### Density of states near the Fermi level and work function for a set of films that contain silicon

The table below lists the density of states near the Fermi level and work function of 10 films that contain silicon, as calculated with AM05 in Quantum ESPRESSO. The geometries were taken from an earlier relaxation carried out with PBEsol.

```
crystal          crystal structure                    film  DOS within 0.2 eV of the Fermi level (states/eV per atom)  work function (eV)
NiSiGe(110)                      –  8 Å, Si at the surface                                                        0.3               4.644
PtSi(010)                     Pnma                  10.8 Å                                                        0.3               4.884
MgInPtSi(10-10)                  –  7 Å, In at the surface                                                        0.4               4.211
CoSi2(111)                fluorite                  15.4 Å                                                        0.5               5.066
Mg2PtSi(10-10)                   –  7 Å, Mg at the surface                                                        0.5               3.577
MoSi2(100)                  I4/mmm                   8.0 Å                                                        0.6               4.751
WSi2(001)                   I4/mmm                   7.8 Å                                                        0.6               4.465
BeCo2Si(110)               Heusler                   7.5 Å                                                        0.6               5.078
FeNi2SiGe2(110)                  –  8 Å, Fe at the surface                                                        0.6               4.508
IrRuSiGe(110)                 P4mm                   4.1 Å                                                        0.9               4.947
```

When the work function is compared with the density of states near the Fermi level, no consistent pattern is found for these crystals.